# Calculated density, formation energy and mean nearest-neighbour distance of crystals of space group Pmm2

We report the density, formation energy and mean nearest-neighbour distance of 8 crystals of space group Pmm2, calculated at the PET-MAD-S 1.6+D3(BJ) level with UPET 0.3.1. Values of the mean atomic mass are derived from the formula rather than from the calculations.

```
crystal       density (g/cm³)  mean atomic mass (u)  formation energy (eV/atom)  mean nearest-neighbour distance (Å)
Cs2Pb2Br3Cl3             4.42                102.63                      -1.735                                 3.06
SrPbAsBr                 4.36                112.41                      -1.007                                 2.85
Mg2Cd2Te2SeS             4.53                 79.96                      -0.972                                 2.60
SrPbAsI                  4.47                124.16                      -0.861                                 2.93
Cd4Te2SeS                5.56                101.98                      -0.645                                 2.65
B8AsPN6                  2.60                 17.28                      -0.445                                 1.51
W3MoTe4Se4               8.72                122.81                      -0.381                                 2.58
AlB7P8                   2.15                 21.90                       0.026                                 1.87
```

A larger mean nearest-neighbour distance is, for the most part, accompanied by a lower formation energy. One exception is SrPbAsI relative to SrPbAsBr. The mean nearest-neighbour distance is 2.93 Å for SrPbAsI and 2.85 Å for SrPbAsBr, but the formation energy of SrPbAsI, -0.861 eV/atom, is higher than the -1.007 eV/atom of SrPbAsBr. Among the 3 crystals that contain lead, the mean formation energy is -1.201 eV/atom. The remaining crystals have a mean of -0.483 eV/atom.